Calculations with PBE+D3(BJ), carried out in VASP, gave the volumes per atom of 8 crystals of space group R-3m shown in the table. The mean atomic mass was not calculated but followed directly from the formula of each crystal.

| crystal | mean atomic mass (u) | volume per atom (Å³) |
|---|---|---|
| Bi | 209 | 34.5 |
| BiSb2 | 151 | 30.2 |
| PbO2 | 80 | 13.6 |
| S | 32 | 16.1 |
| PtSe2 | 118 | 22.0 |
| InSe | 97 | 29.5 |
| As | 75 | 20.9 |
| InSb | 118 | 27.6 |

The volume per atom was largest for Bi (34.5 Å³) and smallest for PbO2 (13.6 Å³). On the whole, the mean atomic mass and the volume per atom rose together: crystals whose mean atomic mass was higher mostly also had a larger volume per atom. The trend was broken by PtSe2 and InSe: although the mean atomic mass was higher for PtSe2 (118 u) than for InSe (97 u), the volume per atom of PtSe2 was smaller, at 22.0 Å³ against 29.5 Å³.